## Calculated shear modulus and lattice parameter a of crystals of the CsCl type

For 13 crystals of the CsCl type, I calculated the shear modulus and lattice parameter a with r2SCAN in GPAW. The results are in the table below.

| crystal | shear modulus (GPa) | a (Å) |
|---|---|---|
| SnTe | 9 | 3.87 |
| TaNb | 50 | 3.31 |
| YZn | 39 | 3.56 |
| ZnIr | 90 | 3.01 |
| CsF | 12 | 3.63 |
| BeNi | 104 | 2.59 |
| TiRu | 118 | 3.07 |
| RbAu | 9 | 4.10 |
| MgRh | 64 | 3.10 |
| GaNi | 51 | 2.88 |
| GaIr | 60 | 3.03 |
| AuPt | 29 | 3.22 |
| GaPd | 30 | 3.08 |

The lattice parameter a and the shear modulus tend to move in opposite directions: crystals with a larger lattice parameter a mostly show a lower shear modulus. For TiRu and GaNi the tendency is reversed. The lattice parameter a is 3.07 Å for TiRu and 2.88 Å for GaNi, while the shear modulus is 118 GPa and 51 GPa, so that the shear modulus of TiRu is higher despite its larger lattice parameter a. The lattice parameter a ranges from 2.59 Å for BeNi to 4.10 Å for RbAu. The lattice parameter a is 3.07 Å for TiRu and 3.10 Å for MgRh, practically the same. The shear modulus, by contrast, is 118 GPa and 64 GPa respectively.